For 9 films with (110) faces, the following table gives the minimum direct gap, electron affinity and surface energy. These values come from calculations with PBEsol, carried out in VASP.

| crystal | crystal structure | film | minimum direct gap (eV) | electron affinity (eV) | surface energy (J/m²) |
|---|---|---|---|---|---|
| MgCdTe2(110) | I-42d | 4.6 Å | 2.39 | 3.3 | 0.28 |
| NaCl(110) | rock salt | 7.9 Å | 4.36 | 1.9 | 0.35 |
| BaWO4(110) | I4_1/amd | 5.7 Å | 4.66 | 2.5 | 0.38 |
| AlAgSe2(110) | I-42d | 8.4 Å | 1.81 | 4.0 | 0.39 |
| MgCdSe2(110) | I-42d | 12.7 Å | 1.87 | 4.2 | 0.42 |
| ZnSnSb2(110) | I-42d | 4.4 Å | 0.81 | 4.3 | 0.47 |
| SrTe(110) | rock salt | 11.7 Å | 1.33 | 2.7 | 0.65 |
| In2PN(110) | Pmc2_1 | 16.6 Å | 0.43 | 4.8 | 0.67 |
| ScN(110) | rock salt | 9.5 Å | 0.71 | 3.0 | 2.85 |

Crystals with a larger minimum direct gap tend to have a lower surface energy, although this is a tendency rather than a strict rule. BaWO4(110) and MgCdTe2(110) run against this tendency. BaWO4(110) has the larger minimum direct gap (4.66 eV against 2.39 eV), while its surface energy of 0.38 J/m² is higher than the 0.28 J/m² of MgCdTe2(110). ScN(110) stands out with a surface energy of 2.85 J/m², the highest in the table, while the surface energy of MgCdTe2(110), at 0.28 J/m², is the lowest.